# Values of volume per atom and minimum direct gap for a set of crystals of space group R-3m that contain oxygen

Below are the volume per atom and minimum direct gap of 10 crystals of space group R-3m that contain oxygen. None of these numbers comes from experiment. They were all calculated in SIESTA 5.4.2 at the AM05 level.

```
crystal     volume per atom (Å³)  minimum direct gap (eV)
Mg3ZnSn2O8                 11.62                    1.187
CuScO2                     12.65                    2.319
GaCuO2                     11.02                    1.584
Mg3ZnO4                     9.60                    3.267
MgZnO2                      9.61                    2.922
InAgO2                     15.02                    0.913
AlCuO2                     10.01                    2.674
AgAu3O2                    17.33                    1.026
InCuO2                     13.93                    0.602
Ba2CuClO2                  24.89                    2.487
```

Now compare minimum direct gap and volume per atom. Crystals with a larger minimum direct gap mostly have a smaller volume per atom. This is a tendency, not a strict rule. Not every pair follows the trend. For Ba2CuClO2 the minimum direct gap is 2.487 eV and the volume per atom is 24.89 Å³. For Mg3ZnSn2O8 they are 1.187 eV and 11.62 Å³. So Ba2CuClO2 has the larger minimum direct gap, but its volume per atom is larger. Take the series AlCuO2 2.674 eV, GaCuO2 1.584 eV, InCuO2 0.602 eV. One element is swapped for the next one down its group. Each swap lowers the minimum direct gap.